**Calculated values of maximum atomic spin moment and maximum gap near the Fermi level across point defects in crystals that contain fluorine**

Each row of the table corresponds to one of 10 point defects in crystals that contain fluorine and gives its maximum atomic spin moment and maximum gap near the Fermi level. The values were calculated with LAK using VASP 6.6.1. The calculations start from crystal structures that had previously been relaxed with PBE.

\begin{tabular}{lrrrr}
\hline
crystal & crystal structure & defect & max. spin moment of an atom (μB) & max. gap near the Fermi level (eV) \\
\hline
CaMgF4 & Cmmm & Sb-doped, cell of 24 atoms & 0.360 & 2.4 \\
YF3 & ReO3 type & Sn-doped, cell of 32 atoms & 0.457 & 3.8 \\
RbBe2BO3F2 & R32 & B vacancy, cell of 35 atoms & 0.773 & 4.2 \\
BePdF6 & R-3 & Cu-doped, cell of 32 atoms & 1.194 & 1.3 \\
KNaTiF6 & F-43m & Ba-doped, cell of 36 atoms & 0.241 & 5.4 \\
AlF3 & ReO3 type & F vacancy, cell of 31 atoms & 0.079 & 5.1 \\
CdF2 & – & Cd vacancy, sheet, cell of 35 atoms & 0.163 & 4.5 \\
GaF3 & R-3c & Cd-doped, cell of 32 atoms & 0.157 & 4.9 \\
CdPtF6 & R-3 & Ga-doped, cell of 32 atoms & 0.799 & 1.3 \\
CsCdF3 & cubic perovskite & Cd vacancy, cell of 34 atoms & 0.119 & 4.5 \\
\hline
\end{tabular}

Looking at the maximum gap near the Fermi level and the maximum atomic spin moment side by side, one tends to fall as the other rises: a larger maximum gap near the Fermi level mostly comes with a smaller maximum atomic spin moment. One departure from this trend is Ba-doped KNaTiF6: its maximum gap near the Fermi level of 5.4 eV is larger than that of the Cd vacancy in CsCdF3 (4.5 eV), yet its maximum atomic spin moment, 0.241 μB, is larger than the 0.119 μB of the Cd vacancy in CsCdF3. Among the crystals listed, the largest maximum atomic spin moment belongs to Cu-doped BePdF6 (1.194 μB) and the smallest maximum atomic spin moment to the F vacancy in AlF3 (0.079 μB).